**Crystals of two elements: density and volume per atom**

For 10 crystals of two elements, UPET 0.3.1 calculations at the PET-OMat-S+D3(BJ) level give the density and volume per atom shown below.

| crystal | density (g/cm³) | volume per atom (Å³) |
|---|---|---|
| CaI2 (P6_3mc) | 4.12 | 39.494 |
| GeO2 (Pccn) | 3.56 | 16.283 |
| CaS (rock salt) | 2.67 | 22.444 |
| Al2O3 (Pna2_1) | 3.73 | 9.081 |
| Ga2Te3 (Cc) | 5.63 | 30.797 |
| AsI3 (P-31m) | 5.12 | 36.966 |
| BeO (wurtzite) | 3.01 | 6.893 |
| MgO (zinc blende) | 2.80 | 11.970 |
| HfO2 (rutile) | 9.30 | 12.533 |
| SnC (zinc blende) | 6.77 | 16.033 |

The highest density belongs to HfO2 (9.30 g/cm³), the lowest to CaS (2.67 g/cm³). Sorting by density leaves the volume per atom without a clear pattern. To get the density in g/cm³, divide the mean atomic mass (u) by the volume per atom (Å³) and multiply by 1.6605.